I calculated the mean nearest-neighbour distance and surface energy of 14 films with (11-20) faces with MACE-MPA-0 in MACE and list the results in the table below.

```
crystal	crystal structure	film	mean nearest-neighbour distance (Å)	surface energy (J/m²)
MgCdSeS(11-20)	R3m	4.2 Å	2.452	0.30
MgZnCdTe3(11-20)	P3m1	9.1 Å	2.721	0.20
FeCuSe2(11-20)	P3m1	3.9 Å	2.401	0.30
ZrAs(11-20)	P6_3/mmc	7.6 Å	2.645	1.30
CdO(11-20)	wurtzite	3.6 Å	2.137	0.58
HfTa2O6(11-20)	P-3m1	5.4 Å	1.998	1.26
MoB2(11-20)	R-3m	4.5 Å	1.905	2.86
Ni(11-20)	hcp	4.9 Å	2.356	2.61
TeO3(11-20)	R-3c	12.6 Å	1.922	0.87
TaMoC2(11-20)	P-6m2	4.4 Å	2.090	2.92
ZnCdSe2(11-20)	P3m1	6.3 Å	2.488	0.25
SnSe2(11-20)	P6_222	10.0 Å	2.547	0.23
LiAlO2(11-20)	R-3m	5.7 Å	1.861	1.82
GaIn2As3(11-20)	P3m1	10.7 Å	2.563	0.47
```

Of all entries, MgZnCdTe3(11-20) has the largest mean nearest-neighbour distance (2.721 Å) and LiAlO2(11-20) the smallest (1.861 Å). As a rule, though not without exceptions, the crystals with a higher surface energy are those whose mean nearest-neighbour distance is smaller. An exception is found for ZrAs(11-20) and FeCuSe2(11-20): the surface energy of ZrAs(11-20) is higher (1.30 J/m² against 0.30 J/m²), yet its mean nearest-neighbour distance is larger (2.645 Å against 2.401 Å).